Films that contain oxygen: calculated density of states near the Fermi level and work function

What follows is a table of 11 films that contain oxygen together with their density of states near the Fermi level and work function, each value calculated with PBEsol in CP2K 2026.2. The structures used here were relaxed beforehand with r2SCAN, a separate method from the one used for the properties.

| crystal | crystal structure | film | DOS within 0.2 eV of the Fermi level (states/eV per atom) | work function (eV) |
|---|---|---|---|---|
| AuO(001) | C2/c | 10.2 Å | 0.73 | 5.869 |
| TiRuO4(100) | P-42_1m | 9.3 Å | 0.66 | 6.290 |
| Sr2AlO4(001) | I4/mmm | 12.4 Å | 1.07 | 4.114 |
| Ba2PdO3(001) | Immm | 13.2 Å | 0.15 | 2.247 |
| Pt3O4(111) | Pm-3n | 8.1 Å | 0.87 | 5.490 |
| LiTiO2(001) | I4_1/amd | 4.2 Å | 0.31 | 2.315 |
| TaMoO4(100) | Cmmm | 3.5 Å | 0.74 | 6.211 |
| Zr3O2(10-11) | R-3c | 11.5 Å | 0.54 | 2.996 |
| LaInO(100) | P4/nmm | 10.1 Å | 0.25 | 2.342 |
| NbO2(100) | C2/m | 6.1 Å | 0.51 | 2.826 |
| CaCu2O3(100) | Pmmn | 6.1 Å | 0.66 | 4.001 |

Comparing the columns shows that a higher density of states near the Fermi level mostly accompanies a larger work function, even if the pattern has exceptions. Not every pair fits the tendency. The work function of TiRuO4(100) (6.290 eV) is larger than that of Sr2AlO4(001) (4.114 eV), but the density of states near the Fermi level of TiRuO4(100), 0.66 states/eV per atom, is lower than the 1.07 states/eV per atom found for Sr2AlO4(001). Of the crystals in the table, TiRuO4(100) has the largest work function, at 6.290 eV, and Ba2PdO3(001) the smallest work function, at 2.247 eV.